## Crystals that contain nickel and their calculated density, maximum zone-centre phonon frequency without LO shift and minimum optical phonon frequency

The density, maximum zone-centre phonon frequency without LO shift and minimum optical phonon frequency given here for 11 crystals that contain nickel were obtained by calculation, with MACE-MPA-0 as the method and MACE as the code.

```
crystal               density (g/cm³)  max. phonon at Γ, no LO shift (cm⁻¹)  min. optical phonon at Γ (cm⁻¹)
NiP (NiAs type)                   5.9                                   305                             36.9
Al2NiB6 (C2/m)                    4.0                                   704                             68.5
Al3CoNiPt (C2/m)                  8.5                                   346                             71.1
Fe3Co4Ni2Si3 (P-3m1)              7.5                                   288                             73.6
Ni3Au (Imm2)                     12.1                                   244                             80.7
NiPd3Si4 (R3)                     7.6                                   300                             82.4
MnFe2NiGe2 (P3m1)                 8.4                                   252                             93.4
Co2NiPt (C2/m)                   12.5                                   245                            108.6
AlNiCuAg (P4mm)                   7.9                                   268                            114.9
Ti3Co2NiSi3 (Amm2)                5.7                                   407                            117.9
Al3NiIrRu (P3m1)                  9.1                                   323                            144.4
```

Across the table, crystals with a higher density mostly have a lower maximum zone-centre phonon frequency without LO shift, although the link is not strict. Not every pair fits the tendency. The density of Al3CoNiPt (8.5 g/cm³) is higher than that of Fe3Co4Ni2Si3 (7.5 g/cm³), but the maximum zone-centre phonon frequency without LO shift of Al3CoNiPt, 346 cm⁻¹, is higher than the 288 cm⁻¹ found for Fe3Co4Ni2Si3. The highest density in this set belongs to Co2NiPt (12.5 g/cm³), and the lowest density belongs to Al2NiB6 (4.0 g/cm³). Whether every crystal listed here can actually be made is not something these calculations reveal, and some are known only as hypothetical structures.